We calculated the mean nearest-neighbour distance and minimum optical phonon frequency of 6 crystals that contain titanium. The method was r2SCAN, and the program was VASP. The results fill the table below.

```
crystal	structure	mean nearest-neighbour distance (Å)	min. optical phonon at Γ (cm⁻¹)
TiSn	P6_3/mmc	2.72	59.65
TiAlRu2	Heusler	2.62	192.17
Ti3Au	Pm-3n	2.62	106.13
TiAlIrRu	P4mm	2.61	145.71
HfTiCN	P4/mmm	2.20	224.68
Ti2N	I4_1/amd	2.05	215.45
```

- As a rule, the mean nearest-neighbour distance goes down as the minimum optical phonon frequency goes up. It is a tendency, not a law.
- Not every crystal fits. TiAlRu2 has a higher minimum optical phonon frequency than TiAlIrRu, 192.17 cm⁻¹ against 145.71 cm⁻¹. Yet its mean nearest-neighbour distance is larger, 2.62 Å against 2.61 Å.
- The mean nearest-neighbour distance ranges from 2.05 Å for Ti2N up to 2.72 Å for TiSn.